Here we compare 11 crystals that contain platinum by their formation energy, volume per atom, density of states near the Fermi level and Fermi velocity. All values come from calculations with PBEsol in VASP 6.6.1.

| crystal | structure | formation energy (eV/atom) | volume per atom (Å³) | DOS within 0.2 eV of the Fermi level (states/eV per atom) | mean Fermi velocity (×10⁵ m/s) |
|---|---|---|---|---|---|
| PtIr | Cmmm | 0.23 | 14.83 | 1.20 | 5.5 |
| AgPtRhBi | F-43m | 0.06 | 17.33 | 0.79 | 3.6 |
| CuPt2Pb | Heusler | 0.05 | 16.30 | 0.54 | 6.9 |
| HgPt3 | Cu3Au type | 0.04 | 16.09 | 0.99 | 3.9 |
| FePd2Pt | F-43m | 0.00 | 14.25 | 0.80 | 3.0 |
| CdAuPdPt | P2/m | -0.19 | 16.18 | 0.49 | 5.8 |
| HfPtSn | half-Heusler | -0.26 | 22.09 | 0.62 | 6.4 |
| HgPtSn | half-Heusler | -0.27 | 21.93 | 0.46 | 9.0 |
| NiPtMo | Imm2 | -0.27 | 13.47 | 0.67 | 4.2 |
| TaAl2Pt | I4/mmm | -0.31 | 15.48 | 0.56 | 3.6 |
| LuIn2Pt | P4/mmm | -0.58 | 20.30 | 0.52 | 7.2 |

The density of states near the Fermi level and the Fermi velocity tend to move in opposite directions: a higher density of states near the Fermi level usually comes with a lower Fermi velocity. Compare PtIr with TaAl2Pt: the density of states near the Fermi level is 1.20 states/eV per atom for PtIr and 0.56 states/eV per atom for TaAl2Pt, while the Fermi velocity is 5.5 ×10⁵ m/s and 3.6 ×10⁵ m/s. So the crystal with the higher density of states near the Fermi level here has the higher Fermi velocity.

Another exception comes from CuPt2Pb and CdAuPdPt. The density of states near the Fermi level of CuPt2Pb is higher (0.54 states/eV per atom versus 0.49 states/eV per atom), yet CuPt2Pb has a higher Fermi velocity than CdAuPdPt, with 6.9 ×10⁵ m/s compared with 5.8 ×10⁵ m/s. The Fermi velocity ranges from 3.0 ×10⁵ m/s for FePd2Pt to 9.0 ×10⁵ m/s for HgPtSn.